### Calculated effective electron mass and minimum optical phonon frequency of crystals of two elements

This section treats 12 crystals of two elements. The table gives their effective electron mass and minimum optical phonon frequency, each computed with PBE+D3(BJ) in VASP.

| crystal | structure | electron mass (mₑ) | min. optical phonon at Γ (cm⁻¹) |
|---|---|---|---|
| V2O5 | Pmmn | 2.869 | 68 |
| PbI2 | CdI2 type | 0.320 | 61 |
| InS | C2/m | 0.269 | 54 |
| As2Se3 | C2/m | 0.211 | 54 |
| InSe | C2/m | 0.200 | 52 |
| Sb2S3 | C2/m | 0.233 | 40 |
| SbI3 | R-3 | 0.485 | 36 |
| MoSe2 | P6_3/mmc | 0.520 | 30 |
| PdBr2 | C2/c | 0.588 | 30 |
| WSe2 | P6_3/mmc | 0.449 | 27 |
| BiCl3 | P-31m | 0.740 | 23 |
| GaSe | P-6m2 | 0.103 | 19 |

For the effective electron mass, V2O5 marks the upper end of the table at 2.869 mₑ, and GaSe marks the lower end at 0.103 mₑ. The effective electron mass does not follow the minimum optical phonon frequency in any evident way here.